### Crystals of space group Imm2: calculated formation energy, density and minimum direct gap

The table lists the formation energy, density and minimum direct gap of 8 crystals of space group Imm2, calculated with LDA in VASP.

\begin{tabular}{lrrr}
\hline
crystal & formation energy (eV/atom) & density (g/cm³) & minimum direct gap (eV) \\
\hline
Mg2Pb3SeS4 & -0.900 & 6.4 & 0.95 \\
B3SbAs2 & 0.142 & 5.7 & 1.32 \\
SiGe9 & 0.005 & 5.1 & 0.26 \\
GaIn2AsP2 & -0.259 & 5.1 & 0.54 \\
CsRbGa2BrCl5 & -1.557 & 3.8 & 1.63 \\
CsRbIn2BrCl5 & -1.566 & 3.8 & 1.42 \\
CsRbAl2BrCl5 & -1.675 & 3.3 & 1.87 \\
Si5Ge & 0.003 & 2.9 & 0.91 \\
\hline
\end{tabular}

Across the table, formation energy and minimum direct gap tend to run in opposite directions: crystals with a higher formation energy mostly have a smaller minimum direct gap. B3SbAs2 and GaIn2AsP2 depart from this tendency. B3SbAs2 has the higher formation energy (0.142 eV/atom against -0.259 eV/atom), yet its minimum direct gap (1.32 eV) is larger than that of GaIn2AsP2 (0.54 eV).

Along CsRbAl2BrCl5 -1.675 eV/atom, CsRbGa2BrCl5 -1.557 eV/atom, CsRbIn2BrCl5 -1.566 eV/atom, where one element descends its group in the periodic table, the formation energy shows no uniform direction. The mean formation energy is -1.599 eV/atom among the 3 crystals that contain bromine and -0.202 eV/atom among the remainder.

With LDA, calculated volumes generally fall slightly below measured values, which makes the densities slightly too high. It should be kept in mind that such calculations do not show whether every crystal listed can be made. Some have so far been described only on paper.